Here are 12 crystals of space group Pmc2_1, each with its density, volume per atom and formation energy as calculated with MACE-MPA-0 in MACE 0.3.16.

| crystal | density (g/cm³) | volume per atom (Å³) | formation energy (eV/atom) |
|---|---|---|---|
| PtIrSiGe | 13.059 | 15.5 | -0.54 |
| Ta2NbN3 | 12.102 | 11.4 | -1.02 |
| NiPt3Si4 | 10.817 | 14.5 | -0.64 |
| NiPtSi2 | 9.386 | 13.7 | -0.58 |
| CoNiGe2 | 8.097 | 13.5 | -0.28 |
| GaNi2As | 7.845 | 13.9 | -0.32 |
| YTaSi2 | 7.536 | 18.0 | -0.53 |
| VCrAs2 | 6.935 | 15.1 | -0.33 |
| ZrNbSi2 | 6.042 | 16.5 | -0.74 |
| ZrTiSi2 | 4.953 | 16.4 | -0.82 |
| HfSiO4 | 4.306 | 17.4 | -3.23 |
| MgZnSe2 | 4.029 | 25.5 | -0.98 |

The volume per atom mostly goes down as the density goes up. PtIrSiGe and CoNiGe2 go against this. PtIrSiGe has the higher density (13.059 g/cm³ against 8.097 g/cm³), yet its volume per atom is larger (15.5 Å³ against 13.5 Å³). The mean atomic mass explains it. For PtIrSiGe it is 122.00 u, for CoNiGe2 only 65.72 u, so PtIrSiGe ends up denser despite its larger volume per atom. Another exception is YTaSi2 compared with ZrTiSi2. Its density is higher, 7.536 g/cm³ against 4.953 g/cm³. Its volume per atom, at 18.0 Å³, is nonetheless larger than that of ZrTiSi2, at 16.4 Å³. Why is YTaSi2 denser than ZrTiSi2 when its atoms take up more room? Its mean atomic mass is 81.51 u, against 48.82 u for ZrTiSi2, and that outweighs the larger volume per atom. In the table, 3 crystals contain platinum. Their mean density is 11.087 g/cm³, compared with 6.872 g/cm³ for the rest. The highest density belongs to PtIrSiGe (13.059 g/cm³), the lowest density to MgZnSe2 (4.029 g/cm³).